The following table contains the mean nearest-neighbour distance and effective electron mass of 11 single layers that contain sulfur. All values are calculated, using PBEsol in Quantum ESPRESSO.

```
crystal,mean nearest-neighbour distance (Å),electron mass (mₑ)
ScBiTe2S,2.862,0.14
GaInS2,2.426,0.21
MgSnP2S6,2.184,0.69
Sc2Ge2S5,2.571,0.24
ZrPtSe2S2,2.453,0.42
ZrSn2Se3S3,2.578,0.38
BiSBr,2.823,0.14
SnS,2.560,0.17
WSeS,2.443,0.31
Sb2S3,2.696,0.20
GaInSeS,2.494,0.20
```

There is a general tendency for the effective electron mass to be smaller in crystals whose mean nearest-neighbour distance is larger. ZrSn2Se3S3 and GaInS2 run against this tendency. ZrSn2Se3S3 has the larger mean nearest-neighbour distance of the two (2.578 Å against 2.426 Å), yet its effective electron mass is larger (0.38 mₑ against 0.21 mₑ). Of the crystals in the table, 3 contain tin. Their mean effective electron mass is 0.41 mₑ, while that of the other crystals is 0.23 mₑ.